Effective electron mass and effective hole mass of crystals of space group P3m1, calculated values

The following table holds 16 crystals of space group P3m1 together with their effective electron mass and effective hole mass, all calculated by me with revPBE in GPAW. The geometries come from a prior relaxation with PBE.

<table>
<tr><th>crystal</th><th>electron mass (mₑ)</th><th>hole mass (mₑ)</th></tr>
<tr><td>AlB2SbP2</td><td>0.36</td><td>0.28</td></tr>
<tr><td>AlGaInP3</td><td>0.12</td><td>0.24</td></tr>
<tr><td>RbLiSO</td><td>1.01</td><td>2.87</td></tr>
<tr><td>Si3GeC4</td><td>0.49</td><td>0.61</td></tr>
<tr><td>Mg2Zn2SeS3</td><td>0.20</td><td>0.45</td></tr>
<tr><td>Zn2Cd2SeS3</td><td>0.13</td><td>0.35</td></tr>
<tr><td>CsLiSO</td><td>0.68</td><td>5.70</td></tr>
<tr><td>Mg3Zn2CdTe6</td><td>0.12</td><td>0.36</td></tr>
<tr><td>Zn2Be2SeS3</td><td>0.24</td><td>0.42</td></tr>
<tr><td>Mg3Zn2CdS6</td><td>0.21</td><td>0.66</td></tr>
<tr><td>Zn6TeSe5</td><td>0.10</td><td>0.29</td></tr>
<tr><td>Cd3Sn3Se5S</td><td>0.82</td><td>0.90</td></tr>
<tr><td>Zn3CdSe2S2</td><td>0.12</td><td>0.36</td></tr>
<tr><td>NaLiSO</td><td>0.62</td><td>1.26</td></tr>
<tr><td>Pb6TeSe5</td><td>0.23</td><td>0.34</td></tr>
<tr><td>HfSiC2</td><td>0.75</td><td>1.08</td></tr>
</table>

Crystals with a larger effective hole mass mostly have a larger effective electron mass as well. I note an exception in Mg3Zn2CdTe6 and AlB2SbP2: Mg3Zn2CdTe6 has the larger effective hole mass (0.36 mₑ, against 0.28 mₑ for AlB2SbP2), while its effective electron mass of 0.12 mₑ is smaller than the 0.36 mₑ of AlB2SbP2. Likewise, Zn3CdSe2S2 has a larger effective hole mass than Pb6TeSe5 (0.36 mₑ against 0.34 mₑ), but I find its effective electron mass to be smaller: 0.12 mₑ against 0.23 mₑ.